The values in this table come from PBEsol calculations in VASP and cover the substitution energy and maximum gap near the Fermi level of 6 phosphorus-doped crystals.

| crystal | crystal structure | defect | substitution energy (eV) | max. gap near the Fermi level (eV) |
|---|---|---|---|---|
| WAsBr | – | P-doped, sheet, cell of 36 atoms | -0.17 | 0.74 |
| Si7Ge | P-43m | P-doped, cell of 32 atoms | 0.20 | 0.27 |
| BiSb3Te6 | – | P-doped, sheet, cell of 30 atoms | 0.86 | 0.30 |
| ZnSe | Imm2 | P-doped, −0.75% biaxial strain in the (110) plane, cell of 32 atoms | 1.76 | 1.24 |
| In6TeSe3S2 | – | P-doped, sheet, cell of 36 atoms | 1.92 | 1.06 |
| MgTiO3 | C2/m | P-doped, cell of 30 atoms | 7.10 | 1.54 |

The highest substitution energy belongs to P-doped MgTiO3 (7.10 eV), the lowest to P-doped WAsBr (-0.17 eV). Ranking the crystals by substitution energy and by maximum gap near the Fermi level gives broadly similar orders, with a higher substitution energy usually meaning a larger maximum gap near the Fermi level. P-doped Si7Ge departs from this tendency: its substitution energy is higher than that of P-doped WAsBr (0.20 eV against -0.17 eV), yet its maximum gap near the Fermi level is smaller (0.27 eV against 0.74 eV).

Each defect is neutral, and its energy is given for exchange of atoms with the pure elements.